For 8 crystals of space group P-6m2 that contain fluorine we collect here the minimum direct gap and effective electron mass, obtained from calculations with PBEsol in VASP.

| crystal | minimum direct gap (eV) | electron mass (mₑ) |
|---|---|---|
| RbCaCO3F | 4.40 | 0.56 |
| Lu2Cl3F3 | 4.38 | 0.99 |
| KSrCO3F | 4.16 | 0.61 |
| Y2Cl3F3 | 4.16 | 0.99 |
| KSrSiO3F | 2.92 | 0.57 |
| RbCdCO3F | 1.67 | 0.39 |
| HfGaN2F | 1.56 | 0.21 |
| RbZnCO3F | 0.99 | 0.37 |

It is instructive to look at RbCaCO3F and KSrSiO3F. Their effective electron mass hardly differs (0.56 mₑ, 0.57 mₑ), but the minimum direct gap of RbCaCO3F is 4.40 eV and that of KSrSiO3F is 2.92 eV. As a rule, crystals with a larger effective electron mass also tend to have a larger minimum direct gap, though the tendency is not strict. One exception is Y2Cl3F3: its effective electron mass of 0.99 mₑ is larger than that of RbCaCO3F (0.56 mₑ), but its minimum direct gap, 4.16 eV, is smaller than the 4.40 eV of RbCaCO3F.